**Table of mean nearest-neighbour distance and formation energy for crystals that contain titanium**

This table contains mean nearest-neighbour distance and formation energy of 6 crystals that contain titanium, computed at the rVV10 level with VASP. No calculation is involved in the mean atomic mass, which is fixed by the formula.

| crystal | structure | mean nearest-neighbour distance (Å) | formation energy (eV/atom) | mean atomic mass (u) |
|---|---|---|---|---|
| Ti3Cu | Pm-3n | 2.5787 | -0.048 | 51.8 |
| HfTiO6 | Pm | 1.8108 | -2.447 | 40.3 |
| Ti3Au | Pm-3n | 2.6424 | -0.323 | 85.1 |
| Ti3Hg | Pm-3n | 2.6872 | -0.049 | 86.0 |
| HfTiN2F2 | P-4m2 | 2.1168 | -2.244 | 48.7 |
| Ti3Ag | Pm-3n | 2.6534 | 0.031 | 62.9 |

Where the mean nearest-neighbour distance is larger, the mean atomic mass is usually higher too. One exception is given by Ti3Ag and Ti3Au, with values of mean nearest-neighbour distance of 2.6534 Å and 2.6424 Å and values of mean atomic mass of 62.9 u and 85.1 u. Here the crystal with the larger mean nearest-neighbour distance, Ti3Ag, has the lower mean atomic mass. The crystals Ti3Hg and Ti3Ag have nearly the same mean nearest-neighbour distance (2.6872 Å and 2.6534 Å) but clearly different values of mean atomic mass (86.0 u and 62.9 u). The mean nearest-neighbour distance is largest for Ti3Hg and smallest for HfTiO6, with values of 2.6872 Å and 1.8108 Å respectively. No monotonic trend in mean nearest-neighbour distance is found down the group in the series Ti3Cu 2.5787 Å, Ti3Ag 2.6534 Å, Ti3Au 2.6424 Å, in which only one element is varied.